### Calculated volume per atom and density for crystals that contain oxygen

Volume per atom and density were calculated for 17 crystals that contain oxygen with PET-OMat-S in UPET 0.3.1 and are collected below. The mean atomic mass column comes from the formula, not from the calculations.

<table>
<tr><th>crystal</th><th>volume per atom (Å³)</th><th>mean atomic mass (u)</th><th>density (g/cm³)</th></tr>
<tr><td>GeO2 (Pa-3)</td><td>9.031</td><td>34.88</td><td>6.41</td></tr>
<tr><td>Ta3GeS4O (P-6m2)</td><td>19.181</td><td>84.41</td><td>7.31</td></tr>
<tr><td>LiCuPO4 (R-3)</td><td>11.479</td><td>23.64</td><td>3.42</td></tr>
<tr><td>Li2TaVO6 (R3)</td><td>10.287</td><td>34.18</td><td>5.52</td></tr>
<tr><td>La2ScAlO6 (R-3)</td><td>12.314</td><td>44.58</td><td>6.01</td></tr>
<tr><td>CdCo4O5 (I-4m2)</td><td>13.092</td><td>42.81</td><td>5.43</td></tr>
<tr><td>TiTaPb2O6 (P4/mmm)</td><td>13.201</td><td>73.92</td><td>9.30</td></tr>
<tr><td>CaCoO3 (cubic perovskite)</td><td>10.782</td><td>29.40</td><td>4.53</td></tr>
<tr><td>CrWO6 (P2_1)</td><td>13.450</td><td>41.48</td><td>5.12</td></tr>
<tr><td>K2WSnO6 (Fm-3m)</td><td>13.234</td><td>47.67</td><td>5.98</td></tr>
<tr><td>SrHfO3 (I4/mcm)</td><td>13.893</td><td>62.82</td><td>7.51</td></tr>
<tr><td>SO3 (R-3c)</td><td>8.068</td><td>20.01</td><td>4.12</td></tr>
<tr><td>TiWSi2O8 (Pmm2)</td><td>9.792</td><td>34.66</td><td>5.88</td></tr>
<tr><td>LaYO3 (C2/m)</td><td>15.267</td><td>55.16</td><td>6.00</td></tr>
<tr><td>Ba3ZrTi2O9 (Cmm2)</td><td>14.069</td><td>49.53</td><td>5.85</td></tr>
<tr><td>RbCa4AsO3 (P-6m2)</td><td>25.093</td><td>40.97</td><td>2.71</td></tr>
<tr><td>YNbO4 (C2/c)</td><td>12.708</td><td>40.97</td><td>5.35</td></tr>
</table>

The largest volume per atom belongs to RbCa4AsO3 (25.093 Å³) and the smallest to SO3 (8.068 Å³). Crystals with a higher mean atomic mass mostly have a larger volume per atom as well. Counterexample: mean atomic mass of TiTaPb2O6 is higher than that of RbCa4AsO3 (73.92 u, 40.97 u), yet the volume per atom of TiTaPb2O6 is smaller (13.201 Å³, 25.093 Å³). Mean atomic mass is almost the same for CrWO6 and RbCa4AsO3, 41.48 u and 40.97 u. Volume per atom differs clearly: 13.450 Å³ and 25.093 Å³.